Calculated formation energy and mean nearest-neighbour distance for crystals of space group Cm

For 7 crystals of space group Cm, the formation energy and mean nearest-neighbour distance were calculated with PBEsol. The calculations were done in VASP. The table shows the results. The mean atomic mass follows from the formula alone. No calculation was needed for it.

```json
[
  {"crystal": "ZnAl4CdO8", "formation energy (eV/atom)": -2.469, "mean nearest-neighbour distance (Å)": 1.9118, "mean atomic mass (u)": 29.6},
  {"crystal": "Mg2GePbO4", "formation energy (eV/atom)": -1.724, "mean nearest-neighbour distance (Å)": 2.0559, "mean atomic mass (u)": 49.1},
  {"crystal": "Al2Ga5As6N", "formation energy (eV/atom)": -0.277, "mean nearest-neighbour distance (Å)": 2.3298, "mean atomic mass (u)": 61.9},
  {"crystal": "Zn5Te3Se2", "formation energy (eV/atom)": -0.490, "mean nearest-neighbour distance (Å)": 2.5179, "mean atomic mass (u)": 86.8},
  {"crystal": "Zn5CdTe6", "formation energy (eV/atom)": -0.384, "mean nearest-neighbour distance (Å)": 2.6391, "mean atomic mass (u)": 100.4},
  {"crystal": "AlGaIn2Sb4", "formation energy (eV/atom)": -0.084, "mean nearest-neighbour distance (Å)": 2.6988, "mean atomic mass (u)": 101.7},
  {"crystal": "Pt3IrSi4", "formation energy (eV/atom)": -0.774, "mean nearest-neighbour distance (Å)": 2.4094, "mean atomic mass (u)": 111.2}
]
```

The mean nearest-neighbour distance ranges from 1.9118 Å for ZnAl4CdO8 to 2.6988 Å for AlGaIn2Sb4. Crystals with a higher mean atomic mass tend to have a larger mean nearest-neighbour distance as well. This is a general trend and not a strict rule. Comparing Pt3IrSi4 and Zn5CdTe6 shows an exception. The mean atomic mass is higher for Pt3IrSi4 (111.2 u) than for Zn5CdTe6 (100.4 u). The mean nearest-neighbour distance, however, is smaller for Pt3IrSi4 (2.4094 Å) than for Zn5CdTe6 (2.6391 Å).